## Computed values of maximum shift of a host atom, defect formation energy and outward shift of the neighbours for point defects in crystals that contain tantalum

For 15 point defects in crystals that contain tantalum, the maximum shift of a host atom, defect formation energy and outward shift of the neighbours were calculated with PBE using VASP 6.6.1. The results are collected in the following table.

\begin{tabular}{lrrrrr}
\hline
crystal & crystal structure & defect & max. shift of a host atom (Å) & defect formation energy (eV) & mean outward shift of neighbours (Å) \\
\hline
NaLiTaNbO6 & C2 & O vacancy (site 2 of 3), cell of 29 atoms & 0.21 & 5.7 & 0.045 \\
TaNbP4 & Cm & Nb vacancy, cell of 35 atoms & 0.40 & 5.7 & -0.037 \\
HfTaAlC & P-3m1 & Hf vacancy, cell of 31 atoms & 0.09 & 5.5 & 0.081 \\
Ta3NbO10 & Pm & O vacancy (site 2 of 10), cell of 27 atoms & 0.28 & 5.5 & 0.074 \\
TaNbP2 & Cm & Ta vacancy (site 1 of 2), cell of 23 atoms & 0.07 & 4.5 & -0.031 \\
TaC & P3m1 & Ta vacancy (site 1 of 5), cell of 29 atoms & 0.33 & 3.8 & 0.206 \\
TaHgO3 & cubic perovskite & O vacancy, cell of 39 atoms & 0.46 & 3.5 & 0.124 \\
Li2TaNbO6 & Amm2 & Nb-on-Li antisite, cell of 30 atoms & 0.28 & 3.5 & -0.068 \\
HfTaN2 & P-6m2 & N vacancy, cell of 35 atoms & 0.07 & 2.9 & 0.000 \\
Ta2Al5Ag & P4/mmm & Al vacancy (next to 8 Al and 4 Ta), cell of 31 atoms & 0.06 & 2.8 & -0.016 \\
TaMoN & P4/nmm & N vacancy, cell of 23 atoms & 0.12 & 2.8 & -0.022 \\
TiTaCN & R3m & Ta vacancy, cell of 27 atoms & 0.15 & 2.7 & 0.053 \\
TaNb2WC2 & P3m1 & C vacancy (next to 3 Nb and 3 W), cell of 23 atoms & 0.04 & 2.6 & 0.007 \\
Ta2NbN3 & P-6 & Nb-on-Ta antisite (3-fold site), cell of 36 atoms & 0.01 & 0.0 & 0.006 \\
TaNb2AlW4 & P4/mmm & W-on-Al antisite, cell of 32 atoms & 0.06 & -1.0 & -0.042 \\
\hline
\end{tabular}

The largest maximum shift of a host atom in the table belongs to the O vacancy in TaHgO3, at 0.46 Å. The smallest belongs to the Nb-on-Ta antisite in Ta2NbN3, at 0.01 Å. Crystals with a larger maximum shift of a host atom tend to have a higher defect formation energy as well. Comparing the O vacancy in TaHgO3 with the O vacancy in NaLiTaNbO6 gives a counterexample. The maximum shift of a host atom is larger for the O vacancy in TaHgO3 (0.46 Å against 0.21 Å), while the defect formation energy is lower (3.5 eV against 5.7 eV). The energies listed are those of neutral defects, referenced to atoms exchanged with the pure elements.